This entry gives band gaps for 9 crystals that contain zinc. The values come from PBE+D2 calculations in Quantum ESPRESSO 7.5. Structures were relaxed with PBE before these calculations. Mean atomic mass does not depend on the calculations. The formula fixes it.

| crystal | structure | band gap (eV) | mean atomic mass (u) |
|---|---|---|---|
| ZnTe | P6_3mc | 1.10 | 96.5 |
| Zr4ZnAg | Cmmm | 0.00 | 89.7 |
| Zn2TeSe | R3m | 0.48 | 84.3 |
| Mg2Zn5CdSe8 | R3m | 0.95 | 70.0 |
| Zn6TeSO4 | Cm | 0.93 | 51.3 |
| ZnS | P6_3mc | 2.02 | 48.7 |
| MnZnS2 | P3m1 | 0.28 | 46.1 |
| ZnGeN2 | R3m | 0.00 | 41.5 |
| Mg4ZnO5 | I4/mmm | 2.63 | 24.3 |

In this table, band gap and mean atomic mass show no clear relation.